# Point defects in crystals that contain oxygen compared by distance to the site's neighbours and change in volume per atom

This table summarises the distance to the site's neighbours and change in volume per atom of 8 point defects in crystals that contain oxygen. The values are not measured but were calculated with MACE-MPA-0 in MACE 0.3.16.

```
crystal    crystal structure                                          defect  mean distance to neighbours (Å)  change in volume (%)
ScAlO3                    R3                      Ti-doped, cell of 40 atoms                             2.03                -0.930
LiNbO3                   R-3                      Ta-doped, cell of 40 atoms                             2.02                -0.132
MoO2                P4_2/mnm                      In-doped, cell of 24 atoms                             2.17                 0.779
HfO2                  Pca2_1                                          25% Zr                             2.19                 1.342
NaLiTa2O6                 R3                       K-doped, cell of 40 atoms                             2.63                 2.494
SiGeSn2O8               Cmm2                      Bi-doped, cell of 24 atoms                             2.18                 3.357
NbO                    Pm-3m                                        8.33% Sb                             2.30                 3.485
ZrGeO4                  F222  25% P, +1.5% biaxial strain in the (110) plane                             2.61                 6.481
```

In general, the distance to the site's neighbours increases with the change in volume per atom, although the correspondence is not strict. NbO with 8.33% Sb departs from this tendency. Its change in volume per atom is larger than that of K-doped NaLiTa2O6 (3.485 % against 2.494 %), yet its distance to the site's neighbours is smaller (2.30 Å against 2.63 Å). The distance to the site's neighbours is largest for K-doped NaLiTa2O6, at 2.63 Å, and smallest for Ta-doped LiNbO3, at 2.02 Å.